Results for crystals that contain scandium: Debye temperature and elastic constant C33

The table lists Debye temperature and elastic constant C33 for 11 crystals that contain scandium, calculated with r2SCAN+rVV10 in the unnamed code.

\begin{tabular}{lrrr}
\hline
crystal & structure & elastic Debye temperature (K) & C33 (GPa) \\
\hline
ScInO3 & R-3 & 536.89 & 248.6 \\
ScAlCu2O4 & P-3m1 & 525.17 & 498.9 \\
ScAlIn2O6 & P-6m2 & 541.30 & 298.8 \\
ScAlGa2O6 & P-6m2 & 533.06 & 342.7 \\
Y2ScAlO6 & P-6m2 & 597.75 & 265.4 \\
YScInN3 & P3m1 & 599.56 & 362.8 \\
YSc2N3 & P-3m1 & 783.82 & 415.0 \\
YScAl2O6 & R3 & 699.19 & 270.8 \\
YSc2AlO6 & R3 & 647.85 & 266.8 \\
ScPb2SbO6 & P4/mmm & 459.74 & 306.1 \\
Sc2O3 & R-3c & 699.97 & 265.9 \\
\hline
\end{tabular}

Of all entries, YSc2N3 has the highest Debye temperature, 783.82 K, and ScPb2SbO6 the lowest, 459.74 K. In this set of crystals, Debye temperature shows no clear dependence on elastic constant C33. For the subset of 5 crystals that contain yttrium, the average Debye temperature is 665.63 K. The complementary subset averages 549.36 K.

These results do not establish that all listed crystals can be made, and some of them exist only on paper.